The table lists the formation energy and mean nearest-neighbour distance of 10 crystals that contain niobium, calculated with PBEsol in VASP.

| crystal | structure | formation energy (eV/atom) | mean nearest-neighbour distance (Å) |
|---|---|---|---|
| Sc2TaNbO8 | Pnc2 | −3.163 | 1.96 |
| BaSr2Nb2O8 | R3m | −2.973 | 1.99 |
| KBa2Nb3O9 | P-3m1 | −2.923 | 2.18 |
| Nb4TlO5F | P4/mmm | −2.233 | 2.16 |
| NbSnO3 | cubic perovskite | −2.019 | 2.18 |
| HfNb2VN4 | Pmm2 | −1.424 | 2.14 |
| NbVN2 | P321 | −1.256 | 2.00 |
| Nb2CN | Amm2 | −0.943 | 2.18 |
| Ta3Nb5C8 | P3m1 | −0.226 | 2.26 |
| Ta3NbAl8 | P3m1 | −0.213 | 2.65 |

The formation energy and the mean nearest-neighbour distance tend to increase together: crystals with a higher formation energy mostly have a larger mean nearest-neighbour distance. This does not hold for NbVN2 and KBa2Nb3O9: NbVN2 has the higher formation energy of the two, −1.256 eV/atom compared with −2.923 eV/atom, while its mean nearest-neighbour distance of 2.00 Å is smaller than the 2.18 Å of KBa2Nb3O9. Ta3NbAl8 has the largest mean nearest-neighbour distance (2.65 Å) and Sc2TaNbO8 the smallest (1.96 Å).